## Crystals that contain aluminium: mean nearest-neighbour distance, density and formation energy

The table below lists the mean nearest-neighbour distance, density and formation energy of 11 crystals that contain aluminium, all calculated with PBEsol in the unnamed plane-wave code.

```
crystal,mean nearest-neighbour distance (Å),density (g/cm³),formation energy (eV/atom)
ScAl5N6 (P3m1),1.9108,3.31,-1.4691
AlGa2AsN2 (Imm2),2.0082,5.25,-0.4425
Ti3Al2N5 (C2/m),2.0366,4.97,-1.5960
Al2In2S5O (C2),2.2493,4.30,-0.9908
Y6AlInN8 (C2/m),2.3253,6.13,-1.4490
Al4CoNi2Cu (Pmmm),2.4735,6.08,-0.5425
AlCu7 (I4/mmm),2.5202,8.42,-0.1018
Al7Sb4As3 (Cm),2.5292,4.06,-0.2330
Al2In3As5 (I-4m2),2.5481,4.95,-0.2757
Y2AlRe2Sb (Amm2),2.7165,9.45,-0.2643
LuAl3 (P6_3/mmc),2.8256,5.87,-0.3997
```

As a rule of thumb, a higher formation energy goes with a larger mean nearest-neighbour distance in this table, with some exceptions. AlCu7 and LuAl3 go against this. Although AlCu7 has the higher formation energy of the two (-0.1018 eV/atom and -0.3997 eV/atom), its mean nearest-neighbour distance of 2.5202 Å is smaller than the 2.8256 Å of LuAl3. ScAl5N6 and Y6AlInN8 have nearly the same formation energy, -1.4691 eV/atom and -1.4490 eV/atom, but clearly different mean nearest-neighbour distances: 1.9108 Å and 2.3253 Å. The mean nearest-neighbour distance is largest for LuAl3, at 2.8256 Å, and smallest for ScAl5N6, at 1.9108 Å.